For this table I ran Quantum ESPRESSO with PBE on 15 point defects in crystals that contain iron and took their density of states near the Fermi level and maximum atomic spin moment from the output. All structures had been relaxed with PBEsol first, and I used them as they were.

```
crystal	crystal structure	defect	DOS within 0.4 eV of the Fermi level (states/eV per atom)	max. spin moment of an atom (μB)
Fe5Co4Pt	P4/mmm	25% Ni	1.15	2.8
FeCoNi	I4mm	20% Zn	1.06	2.6
Fe2CoNiB4	Pm	25% Ga	0.47	0.0
Fe2AsCl	–	25% Te, sheet	0.59	2.3
InFe3C	Pm-3m	25% Al	0.94	1.2
AlFe3	Fm-3m	25% Sn	0.89	2.5
Fe3Ni2	P4/mmm	16.7% Co	0.88	2.6
CaTaFe4	F-43m	Hf-doped, cell of 24 atoms	0.75	1.8
Fe3Co4Ni5	Pm	20% Au	0.81	2.8
AlFe2B2	Cmmm	25% C	0.46	1.3
FeNi	P4/mmm	25% Pt, +0.75% biaxial strain in the (001) plane	0.73	2.7
Fe3Co	R-3m	20% Ni	0.77	2.5
Ba2MnFeO6	P4/mmm	16.7% F	0.24	3.0
AlFeCo2	P4/mmm	25% Mo	0.64	2.8
Fe3Ni8Pt	Pmmm	12.5% Co	0.76	3.0
```

Fe5Co4Pt with 25% Ni comes out on top in density of states near the Fermi level at 1.15 states/eV per atom, while Ba2MnFeO6 with 16.7% F sits at the bottom with 0.24 states/eV per atom. Density of states near the Fermi level and maximum atomic spin moment don't seem to be connected here in any obvious way.